Calculated density and volume per atom for crystals that contain phosphorus

Let us work through a set of 11 crystals that contain phosphorus. Their density and volume per atom were calculated with the unnamed plane-wave code at the r2SCAN+D3(BJ)-ATM level and are listed below.

```
crystal       structure  density (g/cm³)  volume per atom (Å³)
La5As4P            Immm            5.851                 29.09
InP            wurtzite            4.751                 25.48
Ga2InP3          P6_3mc            4.407                 21.80
CdSiP2            I-42d            4.001                 21.00
MgSiP2            I-42d            2.302                 20.62
Ga4Cu2P2Se3S         C2            4.978                 20.48
In2PN             P-4m2            5.688                 20.04
Ga2CuPS2          I-4m2            4.351                 18.96
Nb2AsP             Imm2            7.297                 16.60
Al4B4As3PN4       P-6m2            3.086                 15.57
AgPN2             I-42d            6.331                 10.94
```

The density and the volume per atom do not seem to follow each other here in any clear way. Density is the mean atomic mass divided by the volume per atom. With the mass in u and the volume in Å³, multiplying by 1.6605 gives the density in g/cm³. Reading down the density column, Nb2AsP has the highest value at 7.297 g/cm³, and MgSiP2 has the lowest at 2.302 g/cm³.

Calculations like these do not show whether all of these crystals can be made, and some of them exist only on paper.